For this report I calculated the maximum atomic spin moment, defect formation energy and gap between filled and empty levels of 7 point defects in crystals that contain sulfur with PBEsol, using SIESTA 5.4.2, and the results are collected in the table.

| crystal | crystal structure | defect | max. spin moment of an atom (μB) | defect formation energy (eV) | gap between filled and empty levels (eV) |
|---|---|---|---|---|---|
| Ga2TeS2 | I4_1md | Ga-on-Te antisite, cell of 30 atoms | 0.481 | 2.10 | 0.080 |
| CrAgS2 | R3m | S vacancy (6-fold site), cell of 27 atoms | 3.073 | 2.21 | 0.548 |
| RbLaS2 | R-3m | La vacancy, cell of 27 atoms | 0.393 | 10.27 | 0.000 |
| Ga2SeS | – | Ga-on-Se antisite, sheet, cell of 32 atoms | 0.256 | 3.30 | 0.000 |
| Si2P2S | Cmc2_1 | P vacancy, cell of 29 atoms | 0.403 | 2.44 | 0.149 |
| CrCuS2 | R3m | S vacancy (4-fold site), cell of 27 atoms | 2.898 | 3.93 | 0.171 |
| MoSeS | – | Mo-on-Se antisite, sheet, cell of 36 atoms | 1.756 | 5.00 | 0.223 |

At the top of the range for maximum atomic spin moment is the S vacancy in CrAgS2 with 3.073 μB, and at the bottom is the Ga-on-Se antisite in Ga2SeS with 0.256 μB. As far as I can see, the gap between filled and empty levels tends to be larger where the maximum atomic spin moment is larger, with some exceptions. I noticed at least one case that does not fit. With 0.481 μB, the maximum atomic spin moment of the Ga-on-Te antisite in Ga2TeS2 is larger than the 0.403 μB of the P vacancy in Si2P2S, but the gap between filled and empty levels of the Ga-on-Te antisite in Ga2TeS2 is smaller, at 0.080 eV against 0.149 eV. I treated the defects as neutral, and the defect energies are given for exchange of atoms with the pure elements.